### Results: density and volume per atom of crystals of space group Pm-3m

The table below lists the density and volume per atom of 9 crystals of space group Pm-3m, as calculated with PBE in the unnamed code. The mean atomic mass listed for each crystal is fixed by its formula rather than computed.

| crystal | mean atomic mass (u) | density (g/cm³) | volume per atom (Å³) |
|---|---|---|---|
| CrAu3P | 134.8 | 10.61 | 21.09 |
| Ti3Au4 | 133.1 | 10.32 | 21.41 |
| Pd | 106.4 | 9.88 | 17.89 |
| GeSn3Se | 101.5 | 5.36 | 31.45 |
| Pd3GeP | 84.6 | 7.17 | 19.59 |
| Ta3H8 | 50.1 | 10.76 | 7.73 |
| Mn3SiB | 40.7 | 6.13 | 11.03 |
| Si | 28.1 | 2.87 | 16.24 |
| Mg3SiO | 23.4 | 2.58 | 15.05 |

In general, the mean atomic mass is higher where the volume per atom is larger. A counterexample is GeSn3Se, whose volume per atom (31.45 Å³) is larger than that of CrAu3P (21.09 Å³) but whose mean atomic mass (101.5 u) is lower than the value for CrAu3P (134.8 u). A slight overestimate of the volume is usual for PBE, and the densities are correspondingly slightly too low.